Work function and mean nearest-neighbour distance for a set of films that contain ruthenium

We report here the work function and mean nearest-neighbour distance of 11 films that contain ruthenium. Each value comes from an r2SCAN calculation run in the unnamed code.

```
crystal            crystal structure                     film  work function (eV)  mean nearest-neighbour distance (Å)
Zr3TiRuW2Si2(010)                  –  12 Å, Ti at the surface                 3.7                                 2.57
SrRu2As2(100)                 I4/mmm                    6.2 Å                 4.0                                 2.57
ZrRu(110)                  CsCl type                    9.1 Å                 4.3                                 2.74
TaNbRu2(110)                  P4/mmm                    4.3 Å                 4.4                                 2.61
Ru3Mo(0001)                 P6_3/mmc                    8.6 Å                 4.6                                 2.54
NiRuSi2(100)                  Pmn2_1                    9.0 Å                 4.7                                 2.30
Al3CoRu2(100)                   Cmmm                    6.2 Å                 4.8                                 2.51
RuO2(110)                       Pa-3                    5.1 Å                 4.9                                 1.88
RuOsB4(110)                     Pmm2                    4.9 Å                 5.4                                 1.86
RuWO4(100)                      Cmmm                   13.6 Å                 5.8                                 1.91
TiRuO4(010)                     Cmmm                   13.2 Å                 6.0                                 1.91
```

The work function and the mean nearest-neighbour distance tend to move in opposite directions: a larger work function usually comes with a smaller mean nearest-neighbour distance. Not every pair follows the rule. For ZrRu(110) the work function is 4.3 eV and for Zr3TiRuW2Si2(010) it is 3.7 eV, yet the mean nearest-neighbour distance of ZrRu(110) (2.74 Å) is larger than that of Zr3TiRuW2Si2(010) (2.57 Å).

Of all entries, Zr3TiRuW2Si2(010) shows the smallest work function, 3.7 eV, and TiRuO4(010) the largest, 6.0 eV. If the table is split into the 3 crystals that contain oxygen and the remainder, the mean work function is 5.6 eV in the first group and 4.5 eV in the second.